## Calculated density, formation energy and mean nearest-neighbour distance of crystals of space group Cm

Using VASP at the rev-vdW-DF2 level, we obtained the density, formation energy and mean nearest-neighbour distance of 9 crystals of space group Cm, as listed below. The mean atomic mass is not a calculated quantity but follows directly from the chemical formula.

| crystal | density (g/cm³) | mean atomic mass (u) | formation energy (eV/atom) | mean nearest-neighbour distance (Å) |
|---|---|---|---|---|
| ZrHfBr5Cl | 5.0 | 88 | -1.67 | 2.618 |
| ZrSnS4 | 4.1 | 56 | -1.04 | 2.566 |
| NbW3TeSe4S3 | 8.0 | 99 | -0.70 | 2.492 |
| Ta2W4C3N3 | 15.4 | 98 | -0.60 | 2.191 |
| GaBiTeSe2 | 6.2 | 113 | -0.34 | 2.580 |
| GaSbTeSe2 | 6.0 | 95 | -0.26 | 2.743 |
| GaInTe2 | 6.1 | 110 | -0.25 | 2.720 |
| GaAsTeSe2 | 5.9 | 86 | -0.22 | 2.657 |
| BiSb3Te3Se3 | 6.5 | 119 | -0.22 | 2.921 |

With few exceptions, the mean atomic mass is higher where the density is higher. One departure from this trend involves Ta2W4C3N3 and GaBiTeSe2: although the density of Ta2W4C3N3 is higher (15.4 g/cm³ versus 6.2 g/cm³), its mean atomic mass, 98 u, is lower than that of GaBiTeSe2, 113 u.

GaBiTeSe2 is less dense than Ta2W4C3N3 even though its atoms are heavier on average. The reason is the volume per atom, 30.134 Å³ for GaBiTeSe2 against 10.539 Å³ for Ta2W4C3N3, which enters the density as the divisor of the mean atomic mass. Ta2W4C3N3 shows the highest density in the set, 15.4 g/cm³, and ZrSnS4 the lowest, 4.1 g/cm³.